For 7 crystals of three elements, the densities of states near the Fermi level were calculated with optB88-vdW+SOC, using VASP 6.6.1. The results are collected in the following table. Relaxation of the crystal structures had been carried out earlier, with r2SCAN. The mean atomic mass was not a result of the calculations. It followed directly from the formula.

| crystal | structure | DOS within 0.2 eV of the Fermi level (states/eV per atom) | mean atomic mass (u) |
|---|---|---|---|
| Ti2AlMo | Heusler | 0.715 | 55 |
| Ti2NiMo | Heusler | 0.566 | 63 |
| Ti2CuMo | Heusler | 0.805 | 64 |
| Ti2RuMo | Heusler | 0.991 | 73 |
| NbCo2Ru | P4/mmm | 1.025 | 78 |
| Co2RuMo | P4/mmm | 0.863 | 79 |
| TaCo2Ru | P4/mmm | 1.026 | 100 |

Among the crystals of the table, TaCo2Ru had the highest density of states near the Fermi level, at 1.026 states/eV per atom, and Ti2NiMo the lowest, at 0.566 states/eV per atom. The mean atomic mass and the density of states near the Fermi level went largely together: a higher mean atomic mass usually came with a higher density of states near the Fermi level. One exception was Ti2NiMo: its mean atomic mass was higher than that of Ti2AlMo (63 u against 55 u), yet its density of states near the Fermi level, 0.566 states/eV per atom, was lower than the 0.715 states/eV per atom of Ti2AlMo.